For 7 crystals that contain ruthenium, the table reports the formation energy and volume per atom as calculated with PBEsol in VASP. The calculations do not produce the mean atomic mass. The formula alone determines it.

| crystal | structure | formation energy (eV/atom) | mean atomic mass (u) | volume per atom (Å³) |
|---|---|---|---|---|
| PtRhRu2 | P3m1 | 0.03 | 125.03 | 13.8 |
| Ni3Pd2PtRu2 | Pmm2 | 0.17 | 98.27 | 12.8 |
| Al4RuOs3 | Im-3m | -0.44 | 97.46 | 13.4 |
| Ru2Si | P-62m | -0.33 | 76.74 | 13.2 |
| NbAl2Ru3 | Cmmm | -0.62 | 75.01 | 14.0 |
| AlGaRu2 | P4/mmm | -0.47 | 74.71 | 13.3 |
| La2GaRuO6 | I4/m | -2.48 | 54.46 | 11.9 |

Ni3Pd2PtRu2 shows the highest formation energy in the table, at 0.17 eV/atom, while La2GaRuO6 shows the lowest formation energy, at -2.48 eV/atom. The table shows a tendency for the mean atomic mass to be higher when the formation energy is higher. Compared with PtRhRu2, Ni3Pd2PtRu2 has a higher formation energy (0.17 eV/atom against 0.03 eV/atom) and still a mean atomic mass that is lower (98.27 u against 125.03 u).